Computed volume per atom, maximum atomic spin moment and density across crystals that contain cobalt

The table lists the volume per atom, maximum atomic spin moment and density of 9 crystals that contain cobalt, calculated with LDA in VASP.

\begin{tabular}{lrrrr}
\hline
crystal & structure & volume per atom (Å³) & max. spin moment of an atom (μB) & density (g/cm³) \\
\hline
Mn2Co4SnSb & R-3m & 12.54 & 3.150 & 9.7 \\
ZnCo2Au & C2/m & 12.43 & 1.356 & 12.7 \\
CoNi2Pd3 & C2/m & 12.38 & 1.865 & 11.1 \\
Co2Cu11Ag3 & P3m1 & 11.95 & 1.518 & 9.9 \\
Co3Rh & P2\_1/m & 10.93 & 1.509 & 10.6 \\
FeCo & CsCl type & 10.55 & 2.530 & 9.0 \\
CoNiCu2 & P4mm & 10.47 & 1.419 & 9.7 \\
FeCo & P2/c & 10.43 & 2.314 & 9.1 \\
CoRh2O4 & spinel & 10.40 & 2.237 & 7.5 \\
\hline
\end{tabular}

In most cases, a larger volume per atom goes with a higher density. Mn2Co4SnSb and Co3Rh run against this tendency: Mn2Co4SnSb has the larger volume per atom (12.54 Å³ against 10.93 Å³), yet its density is lower (9.7 g/cm³ against 10.6 g/cm³).

The density follows from the mean atomic mass and the volume per atom: mass in u divided by volume in Å³, times 1.6605, gives g/cm³. At 12.7 g/cm³, the density of ZnCo2Au is the highest in the set. That of CoRh2O4, 7.5 g/cm³, is the lowest. CoNiCu2 and CoRh2O4 match closely in volume per atom (10.47 Å³, 10.40 Å³) but not in density (9.7 g/cm³, 7.5 g/cm³). Volumes calculated with LDA are typically a little smaller than measured ones, so the densities are somewhat high.